**Data set on crystals of three elements: electronic permittivities**

In the table, 9 crystals of three elements are listed together with their electronic permittivities, obtained from PBEsol calculations performed in VASP. Mean atomic masses were derived from the formulas and are not outputs of the calculations.

```
crystal          mean atomic mass (u)  electronic relative permittivity
Li4PH (I4_1/a)                     10                             6.737
Ta3VO10 (Pm)                       54                             5.656
Ba2SO (P4/mmm)                     81                             4.865
ScGa3O6 (R3)                       35                             4.534
LiNbCl6 (R-3)                      39                             4.396
Sr6ZrO8 (Fm-3m)                    50                             3.698
K2AgBr3 (P-3m1)                    71                             3.396
CaSO4 (I4_1/a)                     23                             3.008
NaNO2 (Imm2)                       17                             2.281
```

The lowest electronic permittivity was calculated for NaNO2, 2.281, whereas Li4PH reaches the highest electronic permittivity in the set, 6.737. For the crystals listed here, the mean atomic mass and the electronic permittivity appear to be unrelated.